### Results for crystals of space group Fm-3m: elastic constant C12 and elastic constant C11

The table lists the elastic constant C12 and elastic constant C11 of 9 crystals of space group Fm-3m, calculated with LDA in GPAW 26.7.0.

\begin{tabular}{lrr}
\hline
crystal & C12 (GPa) & C11 (GPa) \\
\hline
Cs2TeCl6 & 14.87 & 29 \\
Li3Cd & 26.51 & 32 \\
Rb2TeCl6 & 17.23 & 33 \\
K2TeCl6 & 18.63 & 34 \\
Li3Bi & 26.69 & 46 \\
Hg3Bi & 67.00 & 54 \\
NbAlPb2O6 & 140.99 & 317 \\
Ca2NbAlO6 & 115.02 & 372 \\
KScTi2O6 & 111.66 & 405 \\
\hline
\end{tabular}

Across the table, elastic constant C11 and elastic constant C12 largely rise together. The trend does not hold for KScTi2O6 compared with NbAlPb2O6. With an elastic constant C11 of 405 GPa against 317 GPa, KScTi2O6 still has the lower elastic constant C12, 111.66 GPa against 140.99 GPa. K2TeCl6 34 GPa, Rb2TeCl6 33 GPa, Cs2TeCl6 29 GPa: with one element moving down its group, the elastic constant C11 drops at every step. Averaged over the 3 crystals that contain oxygen, the elastic constant C11 is 365 GPa, against 38 GPa for the rest. The highest elastic constant C11 belongs to KScTi2O6 and the lowest elastic constant C11 to Cs2TeCl6.